**Results for crystals that contain nitrogen: elastic constant C12, shear modulus, band gap and mean nearest-neighbour distance**

We calculated the elastic constant C12, shear modulus, band gap and mean nearest-neighbour distance of 9 crystals that contain nitrogen with vdW-DF-cx, using SIESTA 5.4.2, and collected the results in this table.

```
crystal  structure  C12 (GPa)  shear modulus (GPa)  band gap (eV)  mean nearest-neighbour distance (Å)
Si3N4        Fd-3m     173.99                  248            3.2                               1.8188
ZnGeN2         R3m     118.87                   76            0.0                               1.8932
Sc2AlN3      I-4m2      71.45                   53            2.1                               2.0197
Ga4AsN3      P-43m      90.02                   66            0.0                               2.0767
Hf3N4        Fd-3m     185.63                   96            0.8                               2.1084
Ga4SbN3      P-43m      87.23                   39            0.0                               2.1289
HfWN2        P-6m2     203.90                  164            0.0                               2.1882
HfMoN2       P-6m2     201.34                  133            0.0                               2.1931
HfN      rock salt     117.60                  159            0.0                               2.2598
```

The highest shear modulus in the table belongs to Si3N4, at 248 GPa, and the lowest shear modulus belongs to Ga4SbN3, at 39 GPa. The shear modulus and the elastic constant C12 mostly move together, so a higher shear modulus usually means a higher elastic constant C12. Si3N4 and HfMoN2 go against the trend. With 248 GPa against 133 GPa, Si3N4 has the higher shear modulus, yet its elastic constant C12 of 173.99 GPa is lower than the 201.34 GPa of HfMoN2.